## Computed lattice parameters c of crystals of space group I-42d that contain sulfur

For 10 crystals of space group I-42d that contain sulfur, AM05 calculations in VASP yield the lattice parameters c shown in the table. The mean atomic mass does not come from the calculations. It follows directly from the formula.

| crystal | c (Å) | mean atomic mass (u) |
|---|---|---|
| CuBiS2 | 11.275 | 84 |
| Ga2GeS | 11.316 | 61 |
| CuInS2 | 11.075 | 61 |
| AgGaS2 | 10.525 | 60 |
| AlAgS2 | 10.479 | 50 |
| GaCuS2 | 10.497 | 49 |
| GeS2 | 9.003 | 46 |
| ScCuS2 | 11.275 | 43 |
| AlCuS2 | 10.473 | 39 |
| LiAlS2 | 10.173 | 25 |

The mean atomic mass and the lattice parameter c mostly increase together across the table. The trend fails for AlAgS2 against ScCuS2: AlAgS2 leads in mean atomic mass (50 u against 43 u), but its lattice parameter c is smaller (10.479 Å against 11.275 Å).

The 5 crystals that contain copper have a mean lattice parameter c of 10.919 Å, the others 10.299 Å. At 11.316 Å, the lattice parameter c of Ga2GeS is the largest in the set. GeS2 has the smallest, 9.003 Å.